Calculations with GPAW at the SCAN level have now been completed for 16 crystals that contain mercury, and the table gives their band gaps. All structures come from an earlier relaxation with PBE. As for the mean atomic mass, it is given by the formula rather than computed.

| crystal | structure | band gap (eV) | mean atomic mass (u) |
|---|---|---|---|
| Be3HgSeS3 | P3m1 | 1.498 | 50.3 |
| CaZn2HgS4 | P3m1 | 1.287 | 62.5 |
| ZnIn4HgS8 | F-43m | 1.082 | 70.1 |
| In2HgS4 | spinel | 0.697 | 79.8 |
| AgHgAsS3 | Cc | 1.403 | 79.9 |
| Mg2HgSe3 | P-3m1 | 0.328 | 81.0 |
| MgHg3S4 | Amm2 | 0.411 | 94.3 |
| CdHgPCl | P3m1 | 0.000 | 94.9 |
| Cd3HgSe2S2 | P3m1 | 0.338 | 95.0 |
| LiCuHgI4 | P222 | 0.832 | 111.2 |
| Na4Tl3Hg | P-4m2 | 0.000 | 113.2 |
| CdHgSbCl | P3m1 | 0.000 | 117.6 |
| Cu2HgI4 | P-42m | 0.396 | 119.3 |
| Hg2SeS | P-4m2 | 0.000 | 128.1 |
| Hg2TeSe | P3m1 | 0.000 | 151.9 |
| LaHg | CsCl type | 0.000 | 169.8 |

Where the band gap is larger, the mean atomic mass is usually lower. For Cu2HgI4 and CdHgPCl, things go the other way: Cu2HgI4 leads in band gap with 0.396 eV against 0.000 eV, but its mean atomic mass is higher, at 119.3 u compared with 94.9 u. In the comparison of LiCuHgI4 with Mg2HgSe3, we found a further exception. Here LiCuHgI4 has the larger band gap (0.832 eV versus 0.328 eV for Mg2HgSe3), and still its mean atomic mass is higher (111.2 u versus 81.0 u). Of the crystals listed, 8 contain sulfur. Their mean band gap is 0.840 eV, while the remaining ones average 0.195 eV.